### Electron affinity, minimum direct gap and ionisation energy computed for a set of films that contain selenium

For this entry we calculated the electron affinity, minimum direct gap and ionisation energy of 9 films that contain selenium, using HSE06@PBE as implemented in GPAW 26.7.0. Keep in mind that the geometries were taken from an r2SCAN relaxation done beforehand.

| crystal | crystal structure | film | electron affinity (eV) | minimum direct gap (eV) | ionisation energy (eV) |
|---|---|---|---|---|---|
| HfSe2(001) | P2_1/c | 6.6 Å | 4.3 | 2.279 | 6.59 |
| Ag4TeSe(010) | Pc | 8.7 Å | 4.2 | 1.121 | 5.35 |
| LuAgSe2(001) | P2_12_12_1 | 13.4 Å | 4.2 | 2.295 | 6.45 |
| CdSe(11-20) | wurtzite | 8.6 Å | 4.1 | 2.305 | 6.39 |
| MgPbSe2(11-20) | R-3m | 6.1 Å | 4.0 | 0.808 | 4.76 |
| ZnCd2TeSe2(11-20) | P3m1 | 8.8 Å | 3.9 | 2.164 | 6.07 |
| MgPb2Te2Se(110) | I4mm | 6.3 Å | 3.7 | 2.064 | 4.80 |
| PbSe(001) | rock salt | 12.4 Å | 3.3 | 1.431 | 4.76 |
| LiGaSe2(110) | I-42d | 8.3 Å | 3.3 | 3.358 | 6.68 |

The minimum direct gap ranges from 0.808 eV for MgPbSe2(11-20) up to 3.358 eV for LiGaSe2(110). If you sort by minimum direct gap, you will see the ionisation energy climb along with it for most of the crystals, though not for every one. For CdSe(11-20) and HfSe2(001) the rule breaks down. The minimum direct gap is 2.305 eV for CdSe(11-20) and 2.279 eV for HfSe2(001), while the ionisation energy is 6.39 eV for CdSe(11-20) and 6.59 eV for HfSe2(001), so the ionisation energy of CdSe(11-20) is lower. Averaged over the 3 crystals that contain lead, the minimum direct gap is 1.434 eV, compared with 2.254 eV for the remaining ones.